This table lists the mean nearest-neighbour distance, band gap and effective electron mass of 8 crystals of space group Cmm2, as calculated with r2SCAN in VASP 6.6.1. Mean atomic masses in the table follow from the formulas and are not results of the calculations.

```
crystal      mean nearest-neighbour distance (Å)  mean atomic mass (u)  band gap (eV)  electron mass (mₑ)
Al3GaSb2As2                                2.531                  68.0          0.752               0.139
Al2Ga2Sb3P                                 2.514                  73.7          0.476               0.153
Be3CdTe2S2                                 2.301                  57.3          1.598               0.317
ZrGeSn2O8                                  1.972                  44.1          2.583               0.314
Mg3Be3Cd2S8                                2.289                  36.3          3.447               0.278
SiGeSn2O8                                  1.870                  38.8          2.278               0.263
Nb2MoO8                                    1.842                  37.3          1.622               1.531
Mg3CdTe2S2                                 2.573                  63.1          1.824               0.235
```

With 3.447 eV, Mg3Be3Cd2S8 has the largest band gap listed, while Al2Ga2Sb3P has the smallest at 0.476 eV. Where the mean atomic mass is higher, the band gap tends to be smaller. Against the tendency, ZrGeSn2O8 has a higher mean atomic mass than Nb2MoO8 (44.1 u against 37.3 u) and still a band gap that is larger, 2.583 eV against 1.622 eV.